## Calculated density of states near the Fermi level and defect formation energy of point defects in crystals that contain rhodium

For this part of the work we calculated the density of states near the Fermi level and defect formation energy of 18 point defects in crystals that contain rhodium, using r2SCAN as implemented in the unnamed code, and the results are collected in the table below.

```
crystal     crystal structure                                                                defect  DOS within 0.4 eV of the Fermi level (states/eV per atom)  defect formation energy (eV)
ThAlRh                  P-62m                                      B interstitial, cell of 28 atoms                                                      0.573                           1.3
RhGe                     Pnma                                   Ge-on-Rh antisite, cell of 32 atoms                                                      0.312                           0.8
NiRhAs                 P4/nmm                                          Rh vacancy, cell of 23 atoms                                                      0.323                           0.9
LaRh3B2                P6/mmm                                    Rh-on-B antisite, cell of 36 atoms                                                      0.397                           1.8
RhMo                     R-3m  Rh vacancy, −1% biaxial strain in the (0001) plane, cell of 31 atoms                                                      0.952                           2.9
CuRh2Se4               spinel                                          Cu vacancy, cell of 27 atoms                                                      0.514                           0.9
Rh                   P6_3/mmc                                      O interstitial, cell of 37 atoms                                                      1.367                           1.2
CaRh2             cubic Laves                                      O interstitial, cell of 25 atoms                                                      0.750                          -1.5
AlRh                CsCl type                                          Al vacancy, cell of 31 atoms                                                      0.176                           0.1
LaLuRh6B4              P6/mmm                                   Lu-on-Rh antisite, cell of 36 atoms                                                      0.349                           1.5
ThGaRh                  P-62m           Th-on-Rh antisite (next to 6 Ga and 3 Th), cell of 27 atoms                                                      0.597                           4.1
BaSrRh4Ge4               C2/m                                     Rh interstitial, cell of 31 atoms                                                      0.322                           1.0
PtRh                     R-3m                                          Pt vacancy, cell of 31 atoms                                                      1.475                           1.2
ThRhSi3                  I4mm                                   Si-on-Rh antisite, cell of 25 atoms                                                      0.428                           4.3
Al3Rh2Ru               P4/mmm                                      H interstitial, cell of 25 atoms                                                      0.214                           0.5
RhRu3                   P-6m2                   Rh-on-Ru antisite (next to 12 Ru), cell of 36 atoms                                                      0.880                           0.2
Pt5Rh3                 I4/mmm                  Pt vacancy (next to 8 Pt and 4 Rh), cell of 31 atoms                                                      1.489                           0.9
Al4RhRu3                Im-3m                                          Ru vacancy, cell of 31 atoms                                                      0.550                           1.7
```

The density of states near the Fermi level ranges from 0.176 states/eV per atom for the Al vacancy in AlRh up to 1.489 states/eV per atom for the Pt vacancy in Pt5Rh3. Knowing the density of states near the Fermi level of a crystal in this table tells us little about its defect formation energy.

The defects are neutral, and their energies refer to atoms exchanged with the pure elements.